This table gives the lattice parameter a and maximum atomic spin moment of 9 crystals of space group Imma that contain silicon. The figures were calculated, using PBE+U within VASP.

\begin{tabular}{lrr}
\hline
crystal & a (Å) & max. spin moment of an atom (μB) \\
\hline
LiNiSiO4 & 5.402 & 1.2 \\
Mg3CoSi2O8 & 5.792 & 2.7 \\
FeCo3Si2O8 & 5.812 & 3.7 \\
GdNi3Si2 & 6.764 & 7.0 \\
EuCo3Si2 & 6.794 & 6.7 \\
GdCo3Si2 & 6.872 & 6.9 \\
Eu3Pd5Si & 7.684 & 6.7 \\
EuTl2RhSi2 & 8.231 & 6.8 \\
GdAg3Si2 & 8.431 & 7.0 \\
\hline
\end{tabular}

For the lattice parameter a, the extremes are GdAg3Si2 (8.431 Å) and LiNiSiO4 (5.402 Å), the former being the largest and the latter the smallest. The lattice parameter a and the maximum atomic spin moment tend to rise together: a larger lattice parameter a mostly goes with a larger maximum atomic spin moment. Compare Eu3Pd5Si with GdNi3Si2. The lattice parameter a is 7.684 Å for Eu3Pd5Si and 6.764 Å for GdNi3Si2, so Eu3Pd5Si has the larger lattice parameter a, but its maximum atomic spin moment is smaller: 6.7 μB against 7.0 μB. Averaged over the 3 crystals that contain oxygen, the lattice parameter a is 5.669 Å. For the remaining crystals it is 7.463 Å. A word of caution: calculations like these cannot establish that every crystal listed can be made, and some exist only on paper.